Calculated values of volume per atom, elastic constant C12 and basal-plane thermal expansion coefficient at 300 K for a set of crystals of space group R-3m

Here you will find 15 crystals of space group R-3m together with their volume per atom, elastic constant C12 and basal-plane thermal expansion coefficient at 300 K. Every value comes from a PET-OMAD-S calculation run in UPET 0.3.1.

| crystal | volume per atom (Å³) | C12 (GPa) | basal-plane thermal expansion coefficient at 300 K (×10⁻⁶/K) |
|---|---|---|---|
| SnPbTe2 | 32.20 | 18 | -1.3 |
| Sc2AlInN4 | 10.79 | 126 | 10.5 |
| CaHgO2 | 16.97 | 37 | 11.5 |
| Y2ScAlN4 | 11.97 | 122 | 11.7 |
| NiCu | 10.76 | 137 | 12.3 |
| MgCdSe2 | 21.37 | 41 | 12.8 |
| SrHgO2 | 19.84 | 33 | 13.7 |
| RbYS2 | 26.38 | 24 | 14.2 |
| Ca2PBr | 26.12 | 22 | 16.2 |
| NaBiS2 | 23.49 | 26 | 17.3 |
| Ca2PCl | 24.50 | 25 | 21.6 |
| KBiS2 | 26.58 | 21 | 22.1 |
| YTlTe2 | 32.89 | 18 | 25.6 |
| Li3In2 | 18.42 | 18 | 29.4 |
| K4ZnAs2 | 35.51 | 9 | 40.7 |

Crystals with a higher elastic constant C12 tend to have a smaller basal-plane thermal expansion coefficient at 300 K, though not in every case. An example that goes the other way: the elastic constant C12 of SrHgO2 (33 GPa) is higher than that of SnPbTe2 (18 GPa), and still SrHgO2 has a larger basal-plane thermal expansion coefficient at 300 K, 13.7 ×10⁻⁶/K compared with -1.3 ×10⁻⁶/K. The basal-plane thermal expansion coefficient at 300 K spans from -1.3 ×10⁻⁶/K for SnPbTe2 up to 40.7 ×10⁻⁶/K for K4ZnAs2.